### Calculated lattice parameter a and density of crystals with the cubic perovskite structure

The table below lists the lattice parameter a and density of 8 crystals with the cubic perovskite structure, as calculated with SevenNet-0 in SevenNet.

| crystal | a (Å) | density (g/cm³) |
|---|---|---|
| CsSrH3 | 4.9105 | 3.1 |
| RbCdCl3 | 5.2925 | 3.4 |
| RbPbCl3 | 5.7139 | 3.6 |
| NaNiF3 | 3.9972 | 3.6 |
| RbMnH3 | 3.9887 | 3.8 |
| CsCaF3 | 4.5811 | 4.0 |
| TlPbI3 | 6.3097 | 5.2 |
| LaLuO3 | 4.2256 | 8.0 |

The smallest lattice parameter a was calculated for RbMnH3, 3.9887 Å, whereas TlPbI3 reaches the largest lattice parameter a in the set, 6.3097 Å. No clear relation between density and lattice parameter a is apparent in this table.